For 11 crystals of four elements, the formation energy and volume per atom given below were calculated with rev-vdW-DF2 using CP2K 2026.2. The column for mean atomic mass reflects only the formula of each crystal, not any calculated property.

| crystal | structure | formation energy (eV/atom) | mean atomic mass (u) | volume per atom (Å³) |
|---|---|---|---|---|
| InGeSbTe4 | R3m | −0.0980 | 117.09 | 30.98 |
| Cd6Te3Se2S | P3m1 | −0.4818 | 103.94 | 32.15 |
| Ge2BiAsTe5 | P3m1 | −0.1400 | 118.57 | 30.22 |
| Zr2HfTaSe8 | C2/m | −1.2155 | 97.80 | 24.54 |
| CaInH2N | P-6m2 | 0.1358 | 34.18 | 19.77 |
| Nb2V2WC5 | R-3m | −0.4208 | 53.16 | 10.21 |
| NbWSe2S2 | P3m1 | −0.8873 | 83.13 | 20.17 |
| ReWMoS6 | Cm | −0.8715 | 73.15 | 17.66 |
| TaSnSe2S2 | Pm | −0.7029 | 86.95 | 24.39 |
| SrAlGaS4 | P4/nbm | −1.4740 | 44.65 | 23.71 |
| GeSb2Te2Se2 | Imm2 | −0.0673 | 104.18 | 30.82 |

The volume per atom is largest for Cd6Te3Se2S, with 32.15 Å³, and smallest for Nb2V2WC5, with 10.21 Å³. Crystals with a higher mean atomic mass generally have a larger volume per atom as well. Ge2BiAsTe5 has a higher mean atomic mass than Cd6Te3Se2S (118.57 u against 103.94 u), yet its volume per atom is smaller, at 30.22 Å³ against 32.15 Å³. The mean volume per atom is 16.01 Å³ for the 3 crystals that contain tungsten and 27.07 Å³ for all other crystals in the table.